Calculations with PET-OMAD-S in UPET give the mean nearest-neighbour distance and surface energy listed below for 10 films that contain nitrogen.

| crystal | crystal structure | film | mean nearest-neighbour distance (Å) | surface energy (J/m²) |
|---|---|---|---|---|
| YSc4N5(110) | I4/mmm | 6.9 Å | 2.1944 | 1.21 |
| Ga2PN(11-20) | P3m1 | 3.6 Å | 1.9441 | 0.41 |
| AlN(10-10) | wurtzite | 13.5 Å | 1.8518 | 2.26 |
| HfNbN2(11-20) | P-6m2 | 7.6 Å | 2.1138 | 2.48 |
| InN(10-10) | wurtzite | 6.1 Å | 2.0697 | 1.25 |
| TiTaCN(11-20) | R3m | 9.2 Å | 2.0815 | 3.25 |
| TiMoN2(10-10) | P-3m1 | 9.8 Å | 2.0781 | 1.82 |
| ZrN(001) | rock salt | 6.9 Å | 2.2283 | 1.43 |
| Zr3CN2(10-10) | P-3m1 | 8.5 Å | 2.1470 | 3.03 |
| In2CN(11-20) | R-3m | 8.4 Å | 2.2824 | 1.32 |

The surface energy is highest for TiTaCN(11-20), at 3.25 J/m², and lowest for Ga2PN(11-20), at 0.41 J/m². The mean nearest-neighbour distance and the surface energy show no clear relation in this table. Although the mean nearest-neighbour distance of InN(10-10) (2.0697 Å) is close to that of TiTaCN(11-20) (2.0815 Å), their surface energy differs clearly: 1.25 J/m² against 3.25 J/m². Separating the 3 crystals that contain carbon from the rest gives a mean surface energy of 2.53 J/m² for the former and 1.55 J/m² for the latter.